A look at the minimum optical phonon frequency, maximum zone-centre phonon frequency without LO shift, formation energy and volume per atom of crystals that contain hafnium

For this comparison I took 8 crystals that contain hafnium and calculated their minimum optical phonon frequency, maximum zone-centre phonon frequency without LO shift, formation energy and volume per atom with PET-OMat-S, using UPET.

| crystal | min. optical phonon at Γ (cm⁻¹) | max. phonon at Γ, no LO shift (cm⁻¹) | formation energy (eV/atom) | volume per atom (Å³) |
|---|---|---|---|---|
| HfMoSi (half-Heusler) | 99.7 | 212.86 | 0.3795 | 19.58 |
| ZrHfTi2Mo8 (P3m1) | 98.7 | 325.38 | -0.0505 | 17.55 |
| HfMoN2 (P312) | 94.3 | 572.54 | -0.9562 | 11.04 |
| HfTiAg3 (P4mm) | 50.9 | 236.45 | -0.0270 | 18.18 |
| Hf2MoC3 (P6_3mc) | 47.9 | 677.79 | -0.1395 | 14.65 |
| Hf2CoNi2Si4 (Imm2) | 40.2 | 413.00 | -0.3191 | 15.50 |
| HfCo6SiGe5 (P6mm) | -115.1 | 401.28 | -0.3339 | 13.00 |
| HfTaNb2N4 (P2/m) | -184.2 | 532.10 | -1.1636 | 11.16 |

I see a general tendency for the volume per atom to be larger when the formation energy is higher. It is a tendency, not a law. HfMoN2 and HfTaNb2N4 break the pattern. With -0.9562 eV/atom, HfMoN2 has the higher formation energy (against -1.1636 eV/atom for HfTaNb2N4), while its volume per atom of 11.04 Å³ is smaller than the 11.16 Å³ of HfTaNb2N4. If I sort the table by volume per atom, HfMoSi comes out on top at 19.58 Å³ and HfMoN2 at the bottom at 11.04 Å³. Where the table shows a negative phonon frequency, the value is in fact imaginary, which signals that the structure cannot remain stable in this form.